### Effective electron mass, band gap, effective hole mass and formation energy of selected crystals of space group Cmmm

Here are effective electron mass, band gap, effective hole mass and formation energy of 7 crystals of space group Cmmm. Every number comes from a PBE calculation in Quantum ESPRESSO.

```
crystal    electron mass (mₑ)  band gap (eV)  hole mass (mₑ)  formation energy (eV/atom)
Sc3InN4                 0.307           0.81             0.4                     -1.3364
Lu2YAl3O9               0.470           3.07             0.8                     -3.1272
Mg5ZnO6                 0.318           2.68             0.9                     -2.4585
La2YAl3O9               0.531           3.25             0.9                     -3.2321
HfSi3O8                 0.685           3.46             1.7                     -2.6744
Nb2WO8                  0.371           1.15             2.0                     -2.4305
YNbO4                   0.894           2.28             2.4                     -3.0103
```

In most cases, the crystal with the larger effective electron mass also has the larger effective hole mass. La2YAl3O9 and Nb2WO8 do not fit the tendency. The effective electron mass of La2YAl3O9 is larger (0.531 mₑ against 0.371 mₑ), while its effective hole mass is smaller (0.9 mₑ against 2.0 mₑ).